Gap between filled and empty levels and maximum atomic spin moment of point defects in crystals that contain tungsten, a worked exercise

For this exercise we take 6 point defects in crystals that contain tungsten and tabulate their gap between filled and empty levels and maximum atomic spin moment. Every value was calculated with mBJ, using VASP. All geometries were taken from earlier relaxations with r2SCAN.

| crystal | crystal structure | defect | gap between filled and empty levels (eV) | max. spin moment of an atom (μB) |
|---|---|---|---|---|
| GaCuW2O8 | P2 | 12.5% N | 2.1 | 0.78 |
| MgWO4 | P2/c | Nb-doped, cell of 24 atoms | 1.4 | 0.49 |
| CaWO4 | I4_1/a | Ta-doped, cell of 24 atoms | 0.3 | 0.41 |
| Ba2ZnWO6 | Fm-3m | V-doped, cell of 40 atoms | 0.0 | 0.15 |
| WO3 | P4/nmm | 25% Fe | 0.0 | 1.18 |
| WPbO4 | P2_13 | V-doped, cell of 24 atoms | 0.0 | 0.50 |

No crystal in the table exceeds the maximum atomic spin moment of WO3 with 25% Fe, which is 1.18 μB, and none falls below that of V-doped Ba2ZnWO6, which is 0.15 μB. Setting the maximum atomic spin moment against the gap between filled and empty levels, we find no consistent pattern in these crystals.